The values in the table are not measured but calculated: density of states near the Fermi level and Fermi velocity for 18 crystals that contain aluminium, obtained with LDA in VASP. The structures were not relaxed with the same method: that step was done earlier with PBE. Unlike the other columns, the mean atomic mass comes straight from the formula and not from the calculations.

| crystal | structure | DOS within 0.2 eV of the Fermi level (states/eV per atom) | mean atomic mass (u) | mean Fermi velocity (×10⁵ m/s) |
|---|---|---|---|---|
| Zr3Al | Cu3Au type | 0.73 | 75.16 | 3.3 |
| Cr2Al | I4/mmm | 0.90 | 43.66 | 2.6 |
| Al3Co | P4/mmm | 0.46 | 34.97 | 5.7 |
| TiAlNi2 | Heusler | 0.88 | 48.06 | 3.0 |
| AlGaCo2 | P4/mmm | 0.55 | 53.64 | 2.5 |
| Ta2AlCu | Pmmm | 0.54 | 113.11 | 3.8 |
| AlSb | I-4m2 | 0.40 | 74.37 | 11.4 |
| AlAg | R-3m | 0.34 | 67.43 | 10.3 |
| Al2CoNi | P4/mmm | 0.66 | 42.90 | 3.5 |
| AlCu | R-3m | 0.33 | 45.26 | 9.6 |
| Ti2AlGa | Pmmm | 0.86 | 48.11 | 3.1 |
| Al2NiCu | P4/mmm | 0.22 | 44.05 | 9.4 |
| AlFe3 | Fm-3m | 0.98 | 48.63 | 2.2 |
| AlCo | R-3m | 1.03 | 42.96 | 3.2 |
| TiAl | WC type | 1.31 | 37.42 | 2.8 |
| Al3In | I4/mmm | 0.42 | 48.94 | 14.1 |
| Al2AsP | R-3m | 0.33 | 39.96 | 7.1 |
| TiAl2Ni | I4/mmm | 1.09 | 40.13 | 2.0 |

In this set, no crystal has a density of states near the Fermi level above that of TiAl (1.31 states/eV per atom), and none has one below that of Al2NiCu (0.22 states/eV per atom). If we order the crystals by Fermi velocity, the density of states near the Fermi level mostly falls along the list. Not every pair follows this. Although AlCo has a higher Fermi velocity than AlGaCo2 (3.2 ×10⁵ m/s against 2.5 ×10⁵ m/s), its density of states near the Fermi level is higher (1.03 states/eV per atom against 0.55 states/eV per atom). The 4 crystals that contain titanium have a mean density of states near the Fermi level of 1.04 states/eV per atom. The others have a mean of 0.56 states/eV per atom.